# Calculated mean nearest-neighbour distance, lattice parameter c and density of crystals of space group R-3c

Calculated values of the mean nearest-neighbour distance, lattice parameter c and density follow for 18 crystals of space group R-3c. The method is PET-MAD-S 1.6+D3(BJ), and the program is UPET 0.3.1. The mean atomic mass is not a calculated result. It follows from the formula.

<table>
<tr><th>crystal</th><th>mean nearest-neighbour distance (Å)</th><th>c (Å)</th><th>density (g/cm³)</th><th>mean atomic mass (u)</th></tr>
<tr><td>In2S3</td><td>2.55</td><td>17.6157</td><td>4.931</td><td>65.2</td></tr>
<tr><td>CaCO3</td><td>1.50</td><td>16.9534</td><td>2.732</td><td>20.0</td></tr>
<tr><td>Ga2S3</td><td>2.37</td><td>16.5434</td><td>4.374</td><td>47.1</td></tr>
<tr><td>CdCO3</td><td>1.49</td><td>16.2074</td><td>5.028</td><td>34.5</td></tr>
<tr><td>Y2O3</td><td>2.23</td><td>15.0020</td><td>5.188</td><td>45.2</td></tr>
<tr><td>MgCO3</td><td>1.44</td><td>14.8867</td><td>3.050</td><td>16.9</td></tr>
<tr><td>ZnCO3</td><td>1.45</td><td>14.8527</td><td>4.498</td><td>25.1</td></tr>
<tr><td>In2O3</td><td>2.12</td><td>14.5161</td><td>7.297</td><td>55.5</td></tr>
<tr><td>Rh2O3</td><td>2.03</td><td>13.7617</td><td>8.000</td><td>50.8</td></tr>
<tr><td>LiNbO3</td><td>1.95</td><td>13.6423</td><td>4.680</td><td>29.6</td></tr>
<tr><td>Ga2O3</td><td>1.92</td><td>13.4100</td><td>6.495</td><td>37.5</td></tr>
<tr><td>LaGaO3</td><td>2.06</td><td>13.3041</td><td>7.320</td><td>51.3</td></tr>
<tr><td>GaF3</td><td>1.89</td><td>13.1476</td><td>4.681</td><td>31.7</td></tr>
<tr><td>N</td><td>1.09</td><td>13.0506</td><td>1.099</td><td>14.0</td></tr>
<tr><td>Al2O3</td><td>1.85</td><td>12.9523</td><td>4.013</td><td>20.4</td></tr>
<tr><td>YAlO3</td><td>1.95</td><td>12.6106</td><td>5.431</td><td>32.8</td></tr>
<tr><td>AlF3</td><td>1.80</td><td>12.5048</td><td>3.320</td><td>21.0</td></tr>
<tr><td>AlH3</td><td>1.70</td><td>11.7525</td><td>1.518</td><td>7.5</td></tr>
</table>

The mean nearest-neighbour distance ranges from 1.09 Å for N to 2.55 Å for In2S3. A larger mean nearest-neighbour distance generally goes with a higher mean atomic mass. Al2O3 and CdCO3 run against this tendency. Al2O3 has the larger mean nearest-neighbour distance, 1.85 Å against 1.49 Å, but its mean atomic mass, 20.4 u, is lower than the 34.5 u of CdCO3. The same deviation also occurs for AlH3 and ZnCO3. With 1.70 Å, AlH3 has the larger mean nearest-neighbour distance of the two (ZnCO3: 1.45 Å), yet its mean atomic mass of 7.5 u is lower than the 25.1 u of ZnCO3.